# Minimum direct gap, mean nearest-neighbour distance and energy above the bulk of single layers that contain selenium

So what we're looking at is minimum direct gap, mean nearest-neighbour distance and energy above the bulk for 7 single layers that contain selenium, all calculated with vdW-DF-C09 in SIESTA.

| crystal | minimum direct gap (eV) | mean nearest-neighbour distance (Å) | energy above the bulk (J/m²) |
|---|---|---|---|
| MoSe2 | 1.550 | 2.55 | 0.5 |
| Sn3Se2S4 | 0.919 | 2.63 | 0.4 |
| ScSbTe2Se | 1.048 | 2.89 | 0.6 |
| GeBi2Te2Se2 | 0.880 | 2.93 | 0.4 |
| InSbTe2Se | 0.691 | 2.94 | 0.4 |
| Sb2Te2Se | 1.019 | 2.98 | 0.5 |
| GeBi2Te3Se | 0.531 | 3.00 | 0.5 |

There's a tendency here in the other direction. Where the minimum direct gap is larger, the mean nearest-neighbour distance is usually smaller. Against the trend, Sb2Te2Se has a larger minimum direct gap than GeBi2Te2Se2, 1.019 eV against 0.880 eV, and a mean nearest-neighbour distance that is larger, 2.98 Å against 2.93 Å. Among these crystals, GeBi2Te3Se has the largest mean nearest-neighbour distance, 3.00 Å, while MoSe2 has the smallest, 2.55 Å.